# Calculated mean nearest-neighbour distance and extinction coefficient at 193 nm for crystals that contain oxygen

For 10 crystals that contain oxygen, the mean nearest-neighbour distance and extinction coefficient at 193 nm given here come from PBEsol calculations run in VASP 6.6.1.

\begin{tabular}{lrrr}
\hline
crystal & structure & mean nearest-neighbour distance (Å) & extinction coefficient at 193 nm \\
\hline
LiVO3 & R-3 & 1.792 & 2.018 \\
NbO2 & Pbca & 1.970 & 1.181 \\
Li3TaO4 & I-43m & 1.971 & 1.293 \\
GaCd2AgO4 & Aem2 & 1.989 & 0.757 \\
Sc2AlAg3O6 & C2/m & 1.992 & 0.946 \\
GaCd2AgO4 & I-42m & 2.000 & 0.784 \\
ZnGa2In2CdO8 & Pm & 2.007 & 0.695 \\
K2TaNbO6 & R3m & 2.108 & 0.740 \\
HfSnPb2O6 & P4/mmm & 2.207 & 2.126 \\
Ba2ZrHfO6 & P4/mmm & 2.253 & 1.470 \\
\hline
\end{tabular}

No clear link between extinction coefficient at 193 nm and mean nearest-neighbour distance appears among these crystals. For the 3 crystals that contain cadmium, the mean extinction coefficient at 193 nm comes to 0.745, while the other crystals give 1.396.